Below are 8 crystals of four elements. Their maximum atomic spin moments come from PBE calculations carried out in SIESTA. The formula alone fixes the mean atomic mass, so this column is not a calculated result.

```
crystal	max. spin moment of an atom (μB)	mean atomic mass (u)
KNiP3O9 (R3)	1.6	23.91
TaV4RuO12 (Cmmm)	1.0	37.65
ZnCrAlS4 (Imma)	3.0	38.94
Sr2NiMoO6 (I4/m)	1.6	42.59
K2CuWF6 (Fm-3m)	0.0	43.96
ScInFeS4 (Imma)	3.3	49.12
Ta2NbVO8 (Cmm2)	2.2	52.81
Ba2NaOsO6 (Fm-3m)	0.3	58.39
```

The largest maximum atomic spin moment belongs to ScInFeS4, at 3.3 μB. The smallest belongs to K2CuWF6, at 0.0 μB. The maximum atomic spin moment and the mean atomic mass vary here without a clear connection.